For this table we took 8 crystals of space group R-3m that contain nickel and ran PBEsol calculations in VASP to get their density and maximum atomic spin moment. The mean atomic mass in the table was not a calculated result. It followed directly from the formula.

```
crystal     density (g/cm³)  mean atomic mass (u)  max. spin moment of an atom (μB)
Fe2Ni2Pt              11.75                 84.83                             2.687
FeCo2Ni4               9.25                 58.35                             2.413
GdMg2Ni9               7.89                 61.17                             6.808
LaMg2Ni9               7.53                 59.65                             0.204
ZnNi4O5                7.05                 38.01                             1.357
Li2Ni3SbO8             5.18                 31.41                             0.731
Na2Ni3SbO8             5.00                 33.70                             0.722
K2Ni3SbO8              4.76                 36.00                             0.691
```

GdMg2Ni9 stood out with the largest maximum atomic spin moment of the set, 6.808 μB, and LaMg2Ni9 with the smallest maximum atomic spin moment, 0.204 μB. There was a rough trend: a larger maximum atomic spin moment tended to come with a higher density. Take Li2Ni3SbO8 and LaMg2Ni9. Li2Ni3SbO8 had a larger maximum atomic spin moment (0.731 μB vs. 0.204 μB) but a lower density (5.18 g/cm³ vs. 7.53 g/cm³), which went against the trend. Calculations of this sort did not show which of these crystals can be made, and some of them have only ever existed on paper.